Crystals that contain copper: maximum zone-centre phonon frequency without LO shift, mean nearest-neighbour distance and minimum optical phonon frequency from calculations

For 13 crystals that contain copper we calculated the maximum zone-centre phonon frequency without LO shift, mean nearest-neighbour distance and minimum optical phonon frequency with PBE in VASP 6.6.1, and the table collects the results. The mean atomic mass is just the formula's atomic masses averaged, so it is not an output of the calculations.

| crystal | max. phonon at Γ, no LO shift (cm⁻¹) | mean nearest-neighbour distance (Å) | min. optical phonon at Γ (cm⁻¹) | mean atomic mass (u) |
|---|---|---|---|---|
| TiAl2Cu (P4/mmm) | 286.02 | 2.652 | 146.32 | 41 |
| MgCuSn (half-Heusler) | 215.96 | 2.705 | 154.53 | 69 |
| CsCuI3 (P6_3/mmc) | 111.26 | 3.065 | −32.39 | 115 |
| CsCu2I3 (Cmcm) | 142.62 | 2.856 | −38.03 | 107 |
| PdCu3N (Pm-3m) | 574.27 | 2.106 | 130.64 | 62 |
| Al2CuAg2 (Immm) | 268.66 | 2.674 | 73.50 | 67 |
| CuIr2 (I4/mmm) | 218.49 | 2.671 | 133.17 | 149 |
| LiCuBrF (R3m) | 310.05 | 2.179 | 48.09 | 42 |
| CdCu2Sn (P-6m2) | 224.60 | 2.611 | 93.59 | 90 |
| AlCu (R-3m) | 293.46 | 2.612 | 163.66 | 45 |
| Al2CuAg (Cm) | 308.44 | 2.657 | 97.44 | 56 |
| AlCuSeS (R3m) | 506.00 | 2.285 | 54.39 | 50 |
| GaCuAsCl (I2_12_12_1) | 290.94 | 2.419 | −32.55 | 61 |

The mean nearest-neighbour distance spans from 2.106 Å for PdCu3N up to 3.065 Å for CsCuI3. Roughly speaking, the crystals with the higher maximum zone-centre phonon frequency without LO shift are the ones with the smaller mean nearest-neighbour distance, though there are exceptions.

Al2CuAg and CdCu2Sn go against the trend. Al2CuAg has the higher maximum zone-centre phonon frequency without LO shift of the two (308.44 cm⁻¹ versus 224.60 cm⁻¹), but its mean nearest-neighbour distance of 2.657 Å is larger than the 2.611 Å we get for CdCu2Sn. For LiCuBrF and Al2CuAg the maximum zone-centre phonon frequency without LO shift is almost equal, 310.05 cm⁻¹ versus 308.44 cm⁻¹. The mean nearest-neighbour distance is not: 2.179 Å versus 2.657 Å.

One thing to watch for in this table: a negative frequency is how the code reports an imaginary one. If you see it, the structure isn't stable in this form. Keep in mind that a calculation of this kind cannot show whether each of these crystals can actually be made. Some of them exist only on paper.